Below are the transverse speed of sound and Poisson's ratio of 7 crystals that contain oxygen. The calculations used MACE-MPA-0 as implemented in MACE 0.3.16.

| crystal | structure | transverse speed of sound (km/s) | Poisson's ratio |
|---|---|---|---|
| Ba2SrRuO6 | R-3 | 1.6 | 0.43 |
| GdV2BiO8 | I-4m2 | 2.5 | 0.36 |
| Li2Ga2SiGe3O12 | P1 | 3.0 | 0.33 |
| InTlB2O6 | R-3 | 2.9 | 0.32 |
| BaCaZr2O6 | Pmm2 | 3.4 | 0.30 |
| ZrSi3O8 | Cmmm | 5.8 | 0.24 |
| Ca12Si3SnO4 | Im-3m | 3.7 | 0.22 |

Crystals with a higher Poisson's ratio mostly have a lower transverse speed of sound. The tendency does not hold for Li2Ga2SiGe3O12 and InTlB2O6. Although Li2Ga2SiGe3O12 has a higher Poisson's ratio (0.33 against 0.32), its transverse speed of sound of 3.0 km/s is higher than the 2.9 km/s of InTlB2O6.

Averaged over the 3 crystals that contain silicon, the transverse speed of sound is 4.2 km/s. For the rest it is 2.6 km/s. ZrSi3O8 has the highest transverse speed of sound in the table, 5.8 km/s, and Ba2SrRuO6 has the lowest transverse speed of sound, 1.6 km/s. Keep in mind that such calculations do not show whether a crystal can be made. Some of the crystals listed exist only on paper.